Minimum direct gap and ionisation energy of films that contain aluminium

This table covers 10 films that contain aluminium. The columns give minimum direct gap and ionisation energy, calculated with PBE0@PBE using GPAW. All structures come from an earlier relaxation with PBEsol.

| crystal | crystal structure | film | minimum direct gap (eV) | ionisation energy (eV) |
|---|---|---|---|---|
| Al3In2As5(100) | Imm2 | 6.2 Å | 1.77 | 5.93 |
| AlIn2Sb3(11-20) | P3m1 | 9.1 Å | 2.23 | 5.31 |
| Al2GaIn3As3P3(010) | Cm | 18.4 Å | 2.61 | 5.93 |
| Al2GaAs3(11-20) | P3m1 | 8.0 Å | 2.74 | 6.00 |
| YAlN2(11-20) | P3m1 | 5.2 Å | 3.12 | 4.91 |
| Al2InAsP2(100) | Imm2 | 4.0 Å | 3.47 | 6.50 |
| Al2AsP(11-20) | R3m | 3.9 Å | 3.66 | 6.65 |
| AlBN2(11-20) | – | 7 Å, Al at the surface | 4.40 | 6.19 |
| Li4TaAlO6(010) | Amm2 | 15.5 Å | 6.18 | 6.77 |
| CaLiAlF6(11-20) | P312 | 10.0 Å | 9.25 | 10.71 |

Sorting by the ionisation energy roughly sorts the crystals by the minimum direct gap as well, in the same direction. One exception involves Al3In2As5(100) and YAlN2(11-20). Of the two, Al3In2As5(100) has the higher ionisation energy, 5.93 eV to 4.91 eV. Its minimum direct gap, at 1.77 eV, is smaller than the 3.12 eV of YAlN2(11-20). For the ionisation energy, YAlN2(11-20) marks the low end of the table and CaLiAlF6(11-20) the high end.